The effective electron masses below are computed values. We got them with PBEsol+SOC in GPAW, for 6 crystals of space group P3m1. One thing to know: the crystal structures came from an earlier relaxation with r2SCAN. The mean atomic mass is just the formula, worked out. No calculation needed.

| crystal | mean atomic mass (u) | electron mass (mₑ) |
|---|---|---|
| HfTiSi4C6 | 34.23 | 0.86 |
| GaAlN2 | 31.18 | 0.23 |
| ScGaN2 | 35.67 | 0.21 |
| Ga2BSbAs2 | 70.31 | 0.19 |
| YGaN2 | 46.66 | 0.14 |
| GaInN2 | 53.14 | 0.05 |

Put the mean atomic mass next to the effective electron mass. Mostly, when one goes up, the other goes down. The trend isn't perfect. Compare HfTiSi4C6 with GaAlN2. Mean atomic mass: 34.23 u and 31.18 u. Effective electron mass: 0.86 mₑ and 0.23 mₑ. So HfTiSi4C6 has the higher mean atomic mass, but its effective electron mass is larger. Which crystal has the largest effective electron mass? That's HfTiSi4C6, at 0.86 mₑ. The smallest belongs to GaInN2, at 0.05 mₑ.